**Calculated minimum direct gaps for crystals of space group R-3m**

Below, the table shows the minimum direct gaps of 9 crystals of space group R-3m, as we calculate them with LDA in FLEUR. The calculations use crystal structures that we relax beforehand with r2SCAN+rVV10. We obtain the mean atomic mass from the formula, not from the calculations.

| crystal | minimum direct gap (eV) | mean atomic mass (u) |
|---|---|---|
| BS | 3.0 | 21 |
| AlS | 2.4 | 30 |
| InS | 0.5 | 73 |
| HfS2 | 1.6 | 81 |
| As2Te2Se | 0.4 | 97 |
| Pb4Sb2Te2S5 | 0.2 | 114 |
| Bi2Te2S | 0.2 | 141 |
| GeBi2Te4 | 0.6 | 143 |
| Bi2Te2Se | 0.2 | 150 |

Averaged over the 5 crystals that contain tellurium, the minimum direct gap is 0.3 eV. For the remaining crystals, the mean is 1.9 eV. Crystals with a larger minimum direct gap tend to have a lower mean atomic mass. GeBi2Te4 does not follow this trend. Its minimum direct gap is larger than that of As2Te2Se (0.6 eV against 0.4 eV), but its mean atomic mass is higher (143 u against 97 u).